Films that contain oxygen and their ionisation energy, mean nearest-neighbour distance and band gap

For 8 films that contain oxygen we ran PBE calculations in VASP. The table shows the resulting ionisation energy, mean nearest-neighbour distance and band gap.

| crystal | crystal structure | film | ionisation energy (eV) | mean nearest-neighbour distance (Å) | band gap (eV) |
|---|---|---|---|---|---|
| Mg2CdO3(010) | Immm | 4.5 Å | 5.070 | 2.169 | 1.66 |
| SiO2(0001) | P3_121 | 9.2 Å | 8.364 | 1.599 | 3.60 |
| GeO2(010) | Pbcn | 10.8 Å | 7.715 | 1.855 | 1.27 |
| Zn3S2O(10-10) | – | 10 Å, O at the surface | 5.677 | 2.142 | 1.60 |
| HfO2(001) | I4_1/amd | 5.3 Å | 5.867 | 2.060 | 3.80 |
| SnCO4(100) | I-4 | 9.7 Å | 8.271 | 1.505 | 2.02 |
| TiSiO4(010) | Cmmm | 6.4 Å | 7.719 | 1.798 | 1.46 |
| Al2CO(11-20) | P-6m2 | 6.9 Å | 5.207 | 1.935 | 2.25 |

Knowing the band gap of one of these crystals tells you little about its ionisation energy. HfO2(001) comes out on top in band gap, at 3.80 eV, while GeO2(010) sits at the bottom with 1.27 eV.